Below are 11 films that contain lanthanum. For each, density of states near the Fermi level, surface energy and work function were computed with PBEsol in SIESTA.

```
crystal,crystal structure,film,DOS within 0.2 eV of the Fermi level (states/eV per atom),surface energy (J/m²),work function (eV)
LaY2(11-20),P-6m2,7.2 Å,1.69,1.1,2.1
LaZn2(110),Imma,3.9 Å,1.19,1.5,2.3
LaSn2(100),Cmmm,6.8 Å,0.90,1.0,3.5
LaFeGe3(100),I4mm,4.3 Å,0.75,1.3,3.9
La2InNi2(100),P4/mbm,15.0 Å,0.73,1.4,2.1
La2CdRh2(100),P4/mbm,3.8 Å,0.72,1.3,2.1
LaMg3(110),Fm-3m,10.5 Å,0.67,1.0,2.9
LaInCu2(110),Heusler,7.2 Å,0.62,1.3,3.0
LaAgSb2(100),P4/nmm,6.6 Å,0.59,1.1,4.0
LaS(001),rock salt,11.6 Å,0.55,0.8,2.1
LaCu2Si2(100),I4/mmm,4.1 Å,0.41,1.8,3.6
```

The highest surface energy belongs to LaCu2Si2(100) (1.8 J/m²), and the lowest surface energy to LaS(001) (0.8 J/m²). In this table the surface energy neither rises nor falls with the work function in any clear way.